Calculations with CHGNet 0.3.0 in the chgnet package gave the volume per atom, lattice parameter b and density of 10 crystals of space group Pmc2_1, which are collected in this table. The mean atomic mass was taken from the formula and was not calculated.

| crystal | volume per atom (Å³) | b (Å) | density (g/cm³) | mean atomic mass (u) |
|---|---|---|---|---|
| ZrHfPdPtSi2 | 16.5 | 7.56 | 10.529 | 104.6 |
| Li2MnFeAs2O8 | 11.9 | 4.97 | 4.003 | 28.7 |
| ZnCdSiO4 | 10.3 | 5.24 | 6.210 | 38.6 |
| Pb2TeSe | 34.0 | 7.65 | 7.593 | 155.2 |
| InAlN2 | 13.1 | 5.84 | 5.382 | 42.5 |
| ZrTiSi2 | 16.5 | 5.22 | 4.902 | 48.8 |
| AlInP2 | 23.1 | 6.89 | 3.669 | 50.9 |
| GaAlP2 | 20.9 | 6.74 | 3.152 | 39.7 |
| SrCaC2O6 | 12.8 | 6.49 | 3.202 | 24.8 |
| HfTiSi2 | 16.2 | 5.16 | 7.257 | 70.6 |

The volume per atom tended to follow the lattice parameter b. Crystals whose lattice parameter b was larger generally showed a larger volume per atom. The tendency did not hold for SrCaC2O6 and ZrTiSi2. SrCaC2O6 had a lattice parameter b of 6.49 Å and a volume per atom of 12.8 Å³, while ZrTiSi2 had 5.22 Å and 16.5 Å³, so the larger lattice parameter b came with the smaller volume per atom. The lattice parameter b of ZrHfPdPtSi2, 7.56 Å, was close to that of Pb2TeSe, 7.65 Å. Their volumes per atom differed clearly, however: 16.5 Å³ against 34.0 Å³.